The following table gives the calculated substitution energy, change in volume per atom and distance to the site's neighbours of 9 nitrogen-doped crystals. The calculations were carried out with r2SCAN in VASP.

| crystal | crystal structure | defect | substitution energy (eV) | change in volume (%) | mean distance to neighbours (Å) |
|---|---|---|---|---|---|
| Al2SiO5 | Pnma | N-doped, cell of 32 atoms | 5.16 | 1.085 | 1.7079 |
| LiTi2O4 | Imm2 | N-doped, cell of 35 atoms | 2.61 | 0.884 | 1.9812 |
| KLaTi2O6 | P4/mmm | N-doped, cell of 40 atoms | 5.63 | 0.625 | 1.9426 |
| AlInCu2O4 | P2/m | N-doped, cell of 32 atoms | 4.14 | 0.401 | 1.9742 |
| IrO2 | P4_2/mnm | N-doped, cell of 24 atoms | 1.92 | −0.006 | 1.9265 |
| Si5C | I-4m2 | N-doped, cell of 30 atoms | −0.19 | −0.168 | 2.0710 |
| V2AlC | P6_3/mmc | N-doped, cell of 32 atoms | −1.28 | −0.329 | 2.0021 |
| TiTaC2 | R-3m | N-doped, cell of 28 atoms | −1.37 | −0.341 | 2.2205 |
| In4SbP3 | P-43m | N-doped, cell of 32 atoms | 1.53 | −2.849 | 2.2515 |

Of all entries, the substitution energy of N-doped KLaTi2O6 is the highest, with 5.63 eV. The substitution energy of N-doped TiTaC2 is the lowest, with −1.37 eV. As a rule, though not without exceptions, the crystals with the larger changes in volume per atom are also those with the higher substitution energies.

Comparison of N-doped V2AlC with N-doped In4SbP3 shows a departure from this pattern. The change in volume per atom of N-doped V2AlC is larger (−0.329 % compared with −2.849 %), whereas its substitution energy is lower (−1.28 eV compared with 1.53 eV). The 3 crystals that contain carbon have a mean substitution energy of −0.95 eV, while the mean for the remaining crystals is 3.50 eV. The defects are neutral, and their energies refer to atoms exchanged with the pure elements.